# Minimum direct gap and volume per atom for crystals of space group R-3m

This table collects 7 crystals of space group R-3m together with their minimum direct gap and volume per atom. The values come from calculations with r2SCAN, run in VASP. Unlike the other columns, the mean atomic mass is not calculated from the crystal structure but from the formula alone.

| crystal | mean atomic mass (u) | minimum direct gap (eV) | volume per atom (Å³) |
|---|---|---|---|
| BaTiF6 | 37.4 | 5.113 | 14.258 |
| Zr3N4 | 47.1 | 1.474 | 12.338 |
| YSeF | 62.3 | 3.523 | 21.883 |
| Zn2Al3GaO8 | 29.2 | 4.320 | 9.665 |
| SiGe3 | 61.5 | 0.772 | 22.135 |
| Ge2TeS | 76.2 | 0.266 | 22.943 |
| SrCaO2 | 39.9 | 4.100 | 15.547 |

The minimum direct gap and the mean atomic mass tend to move in opposite directions: where the minimum direct gap is larger, the mean atomic mass is mostly lower. Here is one case that does not fit: the minimum direct gap is 5.113 eV for BaTiF6 and 4.320 eV for Zn2Al3GaO8, while the mean atomic mass is 37.4 u for BaTiF6 and 29.2 u for Zn2Al3GaO8, so BaTiF6 has the higher mean atomic mass of the two. Of all the crystals in the table, BaTiF6 has the largest minimum direct gap, 5.113 eV, and Ge2TeS has the smallest, 0.266 eV.